Here we have 7 crystals that contain silver, and for each one the table lists the effective electron mass, effective hole mass, band gap and Young's modulus, all calculated with GFN1-xTB in tblite 0.8.0.

```
crystal      structure  electron mass (mₑ)  hole mass (mₑ)  band gap (eV)  Young's modulus (GPa)
NaAg4I5           C2/m                 0.3           0.489            2.0                   41.9
Ag5AuCl6            R3                 0.8           1.960            2.1                   15.6
AgBr       zinc blende                 0.7           1.138            2.6                   16.0
Ag4BrCl3         P-43m                 0.9           1.486            2.6                   15.5
NaLiAg6I8        F-43m                 0.3           0.727            2.9                   21.9
NaAg3I4          P-43m                 0.3           0.729            2.9                   19.3
NaAg3Cl4         P-43m                 1.1           2.119            3.2                    8.6
```

There's a trend here: go to a higher Young's modulus and the effective hole mass tends to be smaller. Not every pair fits. With 15.6 GPa, Ag5AuCl6 has a higher Young's modulus than Ag4BrCl3 (15.5 GPa), and still its effective hole mass of 1.960 mₑ is larger than that of Ag4BrCl3, 1.486 mₑ.

On average, the 3 crystals that contain iodine come to a Young's modulus of 27.7 GPa, while the remaining crystals average 13.9 GPa. If we look down the Young's modulus column, NaAg4I5 has the highest Young's modulus, 41.9 GPa, while NaAg3Cl4 has the lowest Young's modulus, 8.6 GPa.